Point defects in crystals that contain sulfur and their distance to the site's neighbours, density of states near the Fermi level and change in volume per atom

The table lists 7 point defects in crystals that contain sulfur together with their distance to the site's neighbours, density of states near the Fermi level and change in volume per atom, as calculated with r2SCAN in the unnamed plane-wave code.

```
crystal  crystal structure                      defect  mean distance to neighbours (Å)  DOS within 0.4 eV of the Fermi level (states/eV per atom)  change in volume (%)
Cu2PS4               I-42m  As-doped, cell of 56 atoms                           2.1971                                                        0.7                 0.031
Zr2CS             P6_3/mmc   P-doped, cell of 32 atoms                           2.6721                                                        0.2                 0.200
Pd4S               P-42_1c  Se-doped, cell of 40 atoms                           2.4855                                                        0.5                 0.796
NiS                    R3m                    16.7% Cu                           2.4277                                                        0.6                 2.236
Zr2S             CdI2 type  Te-doped, cell of 27 atoms                           2.7570                                                        0.4                 2.695
Nb3S4               P6_3/m  Te-doped, cell of 28 atoms                           2.7861                                                        0.4                 3.754
BaMo6S8                R-3                    16.7% Bi                           3.2000                                                        0.4                12.242
```

On the whole, the distance to the site's neighbours goes down as the density of states near the Fermi level goes up, although some crystals may not fit the trend. Compare Te-doped Nb3S4 with P-doped Zr2CS. The density of states near the Fermi level is higher for Te-doped Nb3S4 (0.4 states/eV per atom against 0.2 states/eV per atom), but the distance to the site's neighbours of Te-doped Nb3S4 is larger (2.7861 Å against 2.6721 Å). Of the crystals in the table, As-doped Cu2PS4 has the highest density of states near the Fermi level, at 0.7 states/eV per atom, and P-doped Zr2CS the lowest, at 0.2 states/eV per atom.